Here are the band gap and lattice parameter a of 15 crystals of space group Fm-3m that contain fluorine. None of these values is taken from experiment: each comes from my own r2SCAN calculation in the unnamed plane-wave code.

```
crystal    band gap (eV)    a (Å)
PbF3                2.42   8.9959
SnF3                3.38   8.7023
SrGeF6              7.29   8.4108
Cs2LiLaF6           7.40   8.9767
GeF3                4.28   8.0527
MgMnF6              3.03   7.5489
Zr3PbO4F6           3.30  10.9464
SiF3                4.64   7.7787
Cs2InTlF6           4.60   9.4568
K3MoF6              2.29   8.9994
K2SiF6              8.60   8.0359
ZrCuF6              0.00   8.0198
ZrMnF6              3.46   8.2333
ZrNiF6              3.39   7.9971
ZrCoF6              0.00   8.0499
```

The lattice parameter a and the band gap do not appear to be related in any clear way here.

I cannot tell from these calculations whether every crystal here can actually be made. Some of them are known only on paper.